The following table gives the electron affinity, minimum direct gap and surface energy of 11 films with (110) faces, as calculated with PBEsol in GPAW 26.7.0.

```
crystal         crystal structure    film  electron affinity (eV)  minimum direct gap (eV)  surface energy (J/m²)
MgSiAs2(110)                I-42d   8.4 Å                     4.3                    0.873                  0.712
AlGaInAs3(110)             C222_1  11.0 Å                     4.2                    0.387                  1.132
MgCdSe2(110)                I-42d   8.5 Å                     4.0                    2.026                  0.415
TiC(110)              zinc blende  10.0 Å                     3.4                    0.490                  2.060
MgWO4(110)               I4_1/amd   9.5 Å                     3.4                    3.894                  0.547
MgF2(110)                  rutile  13.1 Å                     3.0                    6.011                  0.653
CaH2(110)                fluorite   5.7 Å                     1.8                    1.278                  0.655
CsTlICl(110)                 P4mm   6.8 Å                     1.7                    3.240                  0.078
Li3ICl2(110)               I4/mmm  13.7 Å                     1.5                    4.863                  0.037
Cs2PtH6(110)                Fm-3m  12.5 Å                     1.5                    3.748                  0.168
RbH(110)                rock salt  12.6 Å                     0.8                    2.576                  0.274
```

The minimum direct gap was largest for MgF2(110), at 6.011 eV, and smallest for AlGaInAs3(110), at 0.387 eV. Crystals with a higher surface energy generally had a smaller minimum direct gap. A comparison of MgF2(110) and CsTlICl(110) gave a contrary result: MgF2(110) had a higher surface energy (0.653 J/m², against 0.078 J/m² for CsTlICl(110)), but its minimum direct gap was larger (6.011 eV, against 3.240 eV). MgWO4(110) and RbH(110) also departed from the tendency: the surface energy of MgWO4(110) was higher (0.547 J/m² compared with 0.274 J/m²), but its minimum direct gap (3.894 eV) was larger than the minimum direct gap of RbH(110) (2.576 eV). With values of surface energy of 0.653 J/m² and 0.655 J/m², MgF2(110) and CaH2(110) were almost alike in this respect, yet their minimum direct gap was clearly different: 6.011 eV for MgF2(110) and 1.278 eV for CaH2(110).